This table reports calculated density of states near the Fermi level and work function for 11 films that contain gallium. The calculations were made with PBE in GPAW 26.7.0. I took the structures from an earlier relaxation with PBEsol.

```
crystal,crystal structure,film,DOS within 0.2 eV of the Fermi level (states/eV per atom),work function (eV)
Ga2Au(111),antifluorite,7.0 Å,0.385,4.19
GaIn2(001),I4/mmm,12.6 Å,0.398,4.08
Li2GaIr(110),F-43m,4.2 Å,0.401,3.43
AlGa2Cu2Si(110),–,"8 Å, Si at the surface",0.407,4.65
AlGaCuIr(110),–,"8 Å, Ga at the surface",0.447,4.70
HfTiGa2As2(100),C2,8.9 Å,0.606,4.25
Sc2TaNbGa4(110),–,"8 Å, Ta at the surface",0.741,3.75
ScNbGa2(110),–,"8 Å, Nb at the surface",0.750,3.73
TiGa(101),P4/mmm,9.1 Å,1.042,4.34
Ti3Be2Ga(10-10),P-3m1,7.3 Å,1.222,3.77
Ti4GaTl(10-10),–,"8 Å, Tl at the surface",1.315,4.07
```

Ti4GaTl(10-10) has the highest density of states near the Fermi level in the table, at 1.315 states/eV per atom, while Ga2Au(111) has the lowest, at 0.385 states/eV per atom. I find no clear connection between the density of states near the Fermi level and the work function of these crystals.

Although the density of states near the Fermi level is almost equal for Li2GaIr(110) (0.401 states/eV per atom) and AlGa2Cu2Si(110) (0.407 states/eV per atom), the work function is 3.43 eV for Li2GaIr(110) and 4.65 eV for AlGa2Cu2Si(110). The 4 crystals that contain titanium have a mean density of states near the Fermi level of 1.046 states/eV per atom, and the others one of 0.504 states/eV per atom.